**Table of transverse speed of sound, entropy at 298 K and elastic constant C11 for a set of crystals that contain lithium**

Listed below are the transverse speed of sound, entropy at 298 K and elastic constant C11 of 19 crystals that contain lithium. All values are calculated, with PBEsol as the method and Quantum ESPRESSO as the program.

| crystal | transverse speed of sound (km/s) | entropy at 298 K (J/(K·mol of atoms)) | C11 (GPa) |
|---|---|---|---|
| LiYTe2 (R-3m) | 2.05 | 40.45 | 74.5 |
| CsLiSe (P4/nmm) | 1.73 | 40.14 | 41.0 |
| LiInSn (half-Heusler) | 2.08 | 38.40 | 64.3 |
| LiInSe2 (R-3m) | 2.34 | 37.62 | 103.3 |
| LiAlAu2 (Heusler) | 1.80 | 36.29 | 137.4 |
| LiCdAs (half-Heusler) | 2.46 | 34.67 | 89.2 |
| LiHgP (half-Heusler) | 2.22 | 34.11 | 98.6 |
| LiInSi (half-Heusler) | 3.24 | 28.61 | 104.9 |
| LiYS2 (R-3m) | 3.10 | 28.31 | 120.1 |
| LiPd (CsCl type) | 2.16 | 28.03 | 113.7 |
| LiAl2Ir (Heusler) | 2.94 | 24.77 | 186.7 |
| LiAlGe (half-Heusler) | 3.89 | 24.53 | 119.3 |
| LiAl2Ru (Heusler) | 3.58 | 23.30 | 171.5 |
| LiNi2Si (Heusler) | 3.34 | 22.31 | 201.9 |
| LiZnN (half-Heusler) | 4.32 | 17.74 | 292.9 |
| LiNO3 (R-3c) | 3.42 | 16.85 | 103.7 |
| LiNbO3 (P6_3) | 4.27 | 16.36 | 262.4 |
| LiO (P6_3/mmc) | 4.72 | 15.24 | 171.8 |
| LiMgN (half-Heusler) | 5.88 | 13.89 | 268.5 |

Crystals with a higher elastic constant C11 tend to have a lower entropy at 298 K, although the relation is not strict. The comparison of LiAlAu2 with LiNO3 runs against this tendency. Although the elastic constant C11 of LiAlAu2 is higher, at 137.4 GPa compared with 103.7 GPa, its entropy at 298 K of 36.29 J/(K·mol of atoms) is higher than the 16.85 J/(K·mol of atoms) of LiNO3. Although the elastic constant C11 of LiInSe2 (103.3 GPa) is close to that of LiNO3 (103.7 GPa), their entropies at 298 K differ markedly, at 37.62 J/(K·mol of atoms) and 16.85 J/(K·mol of atoms). Taking separately the 3 crystals that contain nitrogen, one obtains a mean elastic constant C11 of 221.7 GPa. The other crystals give a mean of 128.8 GPa. At the upper end of the range, LiZnN reaches an elastic constant C11 of 292.9 GPa. At the lower end stands CsLiSe, with 41.0 GPa.